### Formation energy, mean nearest-neighbour distance and effective electron mass in crystals of four elements

The formation energy, mean nearest-neighbour distance and effective electron mass shown here were calculated for 13 crystals of four elements with GPAW 26.7.0 at the PBEsol level.

```
crystal     structure  formation energy (eV/atom)  mean nearest-neighbour distance (Å)  electron mass (mₑ)
AlGaInAs3        Pmm2                      -0.300                                 2.49               0.038
Mg2ZnCdSe4         Cm                      -0.906                                 2.51               0.121
Mg5HgTe5S          Cm                      -0.785                                 2.68               0.151
HfPbSO2        P4/mmm                      -1.998                                 2.32               0.166
Cs2SrSnCl6     P4/mmm                      -1.917                                 3.00               0.260
GeSnSeS3           P1                      -0.319                                 2.29               0.287
Mg2GeH2O5        Imm2                      -1.930                                 1.53               0.439
Cs4Hg2TeS3         Pm                      -0.856                                 2.84               0.495
Cs4AgRhC4       P-3m1                       0.234                                 2.23               0.533
CdHg2C3N6        C2/m                       0.330                                 1.52               0.652
La2YScO6       P4/mmm                      -3.219                                 2.21               0.797
Ca2ScVO6         I4/m                      -3.001                                 2.00               0.943
HfNiBi2O6          R3                      -1.747                                 2.10               1.301
```

For most crystals, the larger the effective electron mass, the smaller the mean nearest-neighbour distance. Cs2SrSnCl6 and AlGaInAs3 go against this. Cs2SrSnCl6 has the larger effective electron mass (0.260 mₑ against 0.038 mₑ), yet its mean nearest-neighbour distance, 3.00 Å, is larger than that of AlGaInAs3, 2.49 Å. The tendency likewise fails for Cs4Hg2TeS3 and HfPbSO2. With 0.495 mₑ against 0.166 mₑ, Cs4Hg2TeS3 has the larger effective electron mass, while its mean nearest-neighbour distance (2.84 Å) is larger than that of HfPbSO2 (2.32 Å). Cs2SrSnCl6 has the largest mean nearest-neighbour distance in the table (3.00 Å), and CdHg2C3N6 has the smallest mean nearest-neighbour distance (1.52 Å).